# Band gap and bulk modulus in crystals of two elements, computed values

Below are band gap and bulk modulus for 7 crystals of two elements. All numbers come from r2SCAN+D4 calculations run in the unnamed plane-wave code.

| crystal | band gap (eV) | bulk modulus (GPa) |
|---|---|---|
| SiS2 (Ibam) | 3.2 | 11 |
| AlCl3 (C2/m) | 5.9 | 17 |
| Na2Te (antifluorite) | 2.7 | 21 |
| Na2S (antifluorite) | 3.1 | 31 |
| InN (wurtzite) | 0.1 | 143 |
| CoAl (CsCl type) | 0.0 | 203 |
| GeO2 (rutile) | 2.6 | 250 |

Of all entries, AlCl3 has the largest band gap (5.9 eV) and CoAl the smallest (0.0 eV). A larger band gap tends to come with a lower bulk modulus in this set. AlCl3 and SiS2 go against this: AlCl3 has the larger band gap (5.9 eV against 3.2 eV), yet its bulk modulus is higher, 17 GPa against 11 GPa.